## Table of maximum atomic spin moment and gap between filled and empty levels: point defects in crystals that contain oxygen

Listed below are 6 point defects in crystals that contain oxygen with their maximum atomic spin moment and gap between filled and empty levels. All values were calculated with LDA, using CP2K. Relaxation of the structures was done first, with PBEsol.

```
crystal    crystal structure                                                                defect  max. spin moment of an atom (μB)  gap between filled and empty levels (eV)
Si3GeO8                 C2/m                                                               4.17% N                              0.85                                     0.751
AlGaIn2O6                 R3                            In vacancy (site 2 of 2), cell of 39 atoms                              0.48                                     0.000
Al3GaO6                   R3                                            Pb-doped, cell of 40 atoms                              0.50                                     0.108
GaInO3                   R32                                            Zn-doped, cell of 40 atoms                              0.11                                     0.000
CdSO4                 Pmn2_1                                             P-doped, cell of 24 atoms                              0.90                                     0.802
Mg2ZnO3                P-3m1  Zn vacancy, +3% biaxial strain in the (0001) plane, cell of 23 atoms                              0.24                                     0.000
```

The gap between filled and empty levels and the maximum atomic spin moment broadly rise together in this table. Among the crystals, the 3 that contain gallium average 0.036 eV in gap between filled and empty levels. The others average 0.518 eV.